**Band gap, lattice parameter b and lattice parameter a: results for crystals of space group Amm2**

The table below lists band gap, lattice parameter b and lattice parameter a for 6 crystals of space group Amm2, calculated with rSCAN in GPAW 26.7.0.

```
crystal    band gap (eV)   b (Å)  a (Å)
Ti5NiSi2B           0.00  11.321  3.352
AlGa3P4             1.89   7.745  3.874
Al4AsP3             1.67   7.812  3.907
Al4As3P             1.64   7.957  3.979
Ga4As3P             1.18   7.961  3.981
In4As3P             0.26   8.552  4.275
```

The ranking by lattice parameter b is the exact reverse of the ranking by band gap, without exception. In the series Al4As3P 1.64 eV, Ga4As3P 1.18 eV, In4As3P 0.26 eV, only one element changes, and band gap decreases at every step.